## Films that contain tellurium and their mean nearest-neighbour distance and surface energy

The table lists the mean nearest-neighbour distance and surface energy of 12 films that contain tellurium. All values were calculated with Stillinger-Weber in LAMMPS 22 Jul 2025.

| crystal | crystal structure | film | mean nearest-neighbour distance (Å) | surface energy (J/m²) |
|---|---|---|---|---|
| ZnCd2Te2S(010) | Cm | 8.8 Å | 2.521 | 0.705 |
| Zn3Te2Se(11-20) | P3m1 | 8.5 Å | 2.549 | 0.750 |
| ZnCdTeSe(11-20) | R3m | 6.3 Å | 2.564 | 0.637 |
| Zn6Te5Se(100) | C2 | 6.4 Å | 2.570 | 0.733 |
| Cd4TeSeS2(010) | Cm | 10.7 Å | 2.578 | 0.748 |
| Cd5TeSe2S2(100) | Imm2 | 8.6 Å | 2.584 | 0.758 |
| ZnTe(110) | zinc blende | 17.1 Å | 2.642 | 0.720 |
| Hg2TeSe(11-20) | R3m | 11.2 Å | 2.675 | 0.451 |
| HgZnTe2(110) | I-42d | 13.4 Å | 2.685 | 0.560 |
| ZnHg2Te3(010) | Imm2 | 20.0 Å | 2.697 | 0.437 |
| HgTe(110) | zinc blende | 11.6 Å | 2.797 | 0.422 |
| CdTe(110) | zinc blende | 11.4 Å | 2.817 | 0.551 |

CdTe(110) has the largest mean nearest-neighbour distance here, 2.817 Å. ZnCd2Te2S(010) has the smallest, 2.521 Å. The surface energy and the mean nearest-neighbour distance tend to move in opposite directions. A higher surface energy mostly comes with a smaller mean nearest-neighbour distance. One exception is Cd5TeSe2S2(100) against ZnCd2Te2S(010). Cd5TeSe2S2(100) has the higher surface energy (0.758 J/m² against 0.705 J/m²). Yet its mean nearest-neighbour distance is larger: 2.584 Å against 2.521 Å.